For 6 crystals that contain bismuth, the minimum direct gaps below were computed with PW91 using GPAW 26.7.0. Structures: relaxed with r2SCAN before these calculations. No calculation is needed for the mean atomic mass: the formula gives it.

\begin{tabular}{lrr}
\hline
crystal & minimum direct gap (eV) & mean atomic mass (u) \\
\hline
KHf2BiO6 (Pmm2) & 3.4 & 70.11 \\
LaAl2BiO6 (I-42m) & 2.7 & 49.78 \\
Bi2Se3 (Pnma) & 1.0 & 130.97 \\
TlBiS2 (R-3m) & 0.5 & 119.37 \\
Cs2NaBiI6 (Fm-3m) & 2.4 & 125.92 \\
Cs2AgBiCl6 (Fm-3m) & 2.7 & 79.54 \\
\hline
\end{tabular}

In most pairs of crystals, the one with the larger minimum direct gap has the lower mean atomic mass. The trend fails for KHf2BiO6 against LaAl2BiO6. With the larger minimum direct gap (3.4 eV against 2.7 eV), KHf2BiO6 has the higher mean atomic mass (70.11 u against 49.78 u). The largest minimum direct gap belongs to KHf2BiO6 (3.4 eV), the smallest to TlBiS2 (0.5 eV).